The table below holds 14 crystals of 5 elements. Its columns give the Poisson's ratio, formation energy, transverse speed of sound and longitudinal speed of sound. The values come from calculations with PET-OMAD-S in UPET 0.3.1.

| crystal | Poisson's ratio | formation energy (eV/atom) | transverse speed of sound (km/s) | longitudinal speed of sound (km/s) |
|---|---|---|---|---|
| YSc3Al3In2N9 (P31m) | 0.242 | −1.2332 | 4.7 | 8.08 |
| MgAlIn3CdS8 (R3m) | 0.345 | −0.8287 | 2.4 | 5.01 |
| Li2HgSnSe3S (Cm) | 0.336 | −0.6890 | 1.6 | 3.19 |
| Al2GaBP2N2 (Pm) | 0.273 | −0.5854 | 4.6 | 8.19 |
| Ba3Al3SiGe2H3 (R3) | 0.198 | −0.5272 | 2.8 | 4.61 |
| AlGa2AsPN (C222_1) | 0.251 | −0.4631 | 3.5 | 6.15 |
| AlAgSiTeSe3 (P1) | 0.269 | −0.4209 | 2.0 | 3.53 |
| Zr2WMoSi4Ge4 (Pmc2_1) | 0.251 | −0.3452 | 3.4 | 5.91 |
| In4Cu2AsPSe4 (C222) | 0.328 | −0.3340 | 2.0 | 4.01 |
| Ta2Nb2TeC2S (Pmn2_1) | 0.271 | −0.3320 | 3.3 | 5.90 |
| LiZnPTe3Se (P1) | 0.294 | −0.2616 | 1.4 | 2.62 |
| AlGa2InAs2N2 (Cm) | 0.294 | −0.2476 | 2.9 | 5.39 |
| In3AgSbAsSe2 (Pm) | 0.342 | −0.2298 | 1.7 | 3.53 |
| Ga4In2Sb3AsP2 (P1) | 0.277 | −0.1876 | 2.3 | 4.20 |

- The longitudinal speed of sound is highest for Al2GaBP2N2 (8.19 km/s). It is lowest for LiZnPTe3Se (2.62 km/s).
- A higher transverse speed of sound usually means a higher longitudinal speed of sound in this table. The link is a tendency, not an exact one.
- YSc3Al3In2N9 and Al2GaBP2N2 do not fit the tendency. YSc3Al3In2N9 has a higher transverse speed of sound (4.7 km/s, against 4.6 km/s for Al2GaBP2N2). Its longitudinal speed of sound is lower all the same (8.08 km/s, against 8.19 km/s).
- Consider the 4 crystals that contain nitrogen. Their longitudinal speed of sound averages 6.95 km/s. For all other crystals, the average is 4.25 km/s.